Using LDA (VWN) in FLEUR, we calculated the degree of spin polarisation near the Fermi level and density of states near the Fermi level of 15 crystals of three elements, and the results are listed below. Before these calculations, the crystal structures were relaxed with PBE. The column for mean atomic mass is taken from the formula of each crystal, not from the calculations.

```
crystal            degree of spin polarisation (%)  DOS within 0.2 eV of the Fermi level (states/eV per atom)  mean atomic mass (u)
Al2CoNi (P4/mmm)                                 5                                                      0.656                  42.9
TiCrN2 (P4/mmm)                                 17                                                      0.491                  32.0
GdScSb4 (Amm2)                                  24                                                      0.648                 114.9
GdMn2Ge2 (I4/mmm)                               24                                                      0.652                  82.5
MnNi2Sn (Heusler)                               27                                                      0.693                  72.8
LaMnFe (Imma)                                   29                                                      1.202                  83.2
MnGaNi2 (Heusler)                               32                                                      0.707                  60.5
MnFeO2 (I4_1/amd)                               39                                                      0.790                  35.7
CrWN2 (P3m1)                                    40                                                      0.505                  66.0
MgFeCo2 (Heusler)                               48                                                      0.756                  49.5
Mn2ZnAu (P4/mmm)                                48                                                      0.725                  93.1
Fe2CoNi (R3m)                                   48                                                      1.346                  57.3
MnCo2Au (Pmm2)                                  64                                                      0.931                  92.4
Co3NiPt4 (Im-3m)                                79                                                      1.926                 127.0
NbMn2Al (Heusler)                               89                                                      0.821                  57.4
```

On the whole, density of states near the Fermi level and degree of spin polarisation near the Fermi level go together here: where the density of states near the Fermi level is higher, the degree of spin polarisation near the Fermi level is usually higher too. Counterexample: LaMnFe, density of states near the Fermi level 1.202 states/eV per atom, degree of spin polarisation near the Fermi level 29 %, against Mn2ZnAu, density of states near the Fermi level 0.725 states/eV per atom, degree of spin polarisation near the Fermi level 48 %. The density of states near the Fermi level is higher for LaMnFe, the degree of spin polarisation near the Fermi level lower. The same happens with MnNi2Sn and CrWN2: MnNi2Sn has a higher density of states near the Fermi level than CrWN2 (0.693 states/eV per atom vs. 0.505 states/eV per atom) but a lower degree of spin polarisation near the Fermi level (27 % vs. 40 %). The highest degree of spin polarisation near the Fermi level in the table belongs to NbMn2Al (89 %). The lowest degree of spin polarisation near the Fermi level belongs to Al2CoNi (5 %).